Here are the calculated Young's modulus, density and volume per atom of 15 crystals that contain indium. Method: PET-MAD-S 1.6, run in UPET 0.3.1.

```
crystal,Young's modulus (GPa),density (g/cm³),volume per atom (Å³)
GaInAsN (Pmc2_1),102.10,6.1,18.72
Al2GaIn2N5 (R3m),216.03,5.6,12.62
In6Sb3As2P (Pm),59.36,5.5,31.03
Al2InSbN4 (Pm),98.85,5.4,13.39
In6SbAs3P2 (Cm),67.10,5.3,28.46
AlIn4As5 (R3m),70.02,5.2,27.26
In3BAs2P2 (Cm),73.61,5.2,22.79
InBAsP (Pmm2),116.43,5.1,18.92
Sc6InN7 (Immm),359.72,5.0,11.46
Sr2LiInSb2 (Pmn2_1),40.81,4.8,30.93
In2B2AsP3 (Pmm2),131.13,4.7,18.35
LiY6In (P-6m2),48.57,4.7,29.01
Al2In3Sb2P3 (Cm),76.48,4.5,26.84
AlIn4P5 (Cm),86.13,4.3,24.56
Al2In4AsP5 (Pmm2),88.19,4.2,24.28
```

The volume per atom and the density show no clear relation in this table. To get the density in g/cm³, take the mean atomic mass in u, divide by the volume per atom in Å³, and multiply by 1.6605. The mean density is 5.5 g/cm³ for the 4 crystals that contain nitrogen and 4.9 g/cm³ for the rest.